### Crystals of three elements: degree of spin polarisation near the Fermi level and maximum atomic spin moment

This table covers 19 crystals of three elements. Its columns give the degree of spin polarisation near the Fermi level and maximum atomic spin moment. The numbers come from r2SCAN+rVV10 calculations run in VASP. The crystal structures were relaxed before these calculations. This was done with another method, rev-vdW-DF2.

| crystal | structure | degree of spin polarisation (%) | max. spin moment of an atom (μB) |
|---|---|---|---|
| ReMoSe4 | P-6m2 | 78 | 0.9 |
| VReSe4 | P-6m2 | 14 | 0.9 |
| ReWSe4 | P-6m2 | 86 | 0.9 |
| VMoS4 | P-6m2 | 52 | 1.0 |
| Re2Te3Se | P3m1 | 65 | 1.0 |
| NbVSe4 | P-6m2 | 13 | 1.2 |
| VCoTe4 | P-6m2 | 36 | 1.4 |
| MoSn2Se6 | C2/m | 31 | 1.4 |
| NbReTe4 | P3m1 | 13 | 1.4 |
| ReSnSe4 | P2/m | 17 | 1.5 |
| FeSnS3 | R3m | 61 | 1.6 |
| VPtTe4 | P2/m | 23 | 1.9 |
| MoSnCl4 | P2/m | 10 | 1.9 |
| LiFeH4 | Cmmm | 47 | 2.0 |
| Co2NF | R3m | 13 | 2.0 |
| NaFeH4 | Cmmm | 87 | 2.1 |
| FeAgH4 | Cmmm | 79 | 2.3 |
| MnSnN2 | P3m1 | 45 | 3.0 |
| CrAsCl | P3m1 | 64 | 3.5 |

- Which crystal has the highest degree of spin polarisation near the Fermi level? The answer is NaFeH4, with 87 %. The lowest degree of spin polarisation near the Fermi level is found for MoSnCl4, with 10 %.
- The maximum atomic spin moment and the degree of spin polarisation near the Fermi level do not follow each other in any clear way. Knowing one does not tell you the other in this table.
- Now split the table into two groups. 3 crystals contain hydrogen. Their mean degree of spin polarisation near the Fermi level is 71 %. The remaining crystals have a mean degree of spin polarisation near the Fermi level of 39 %.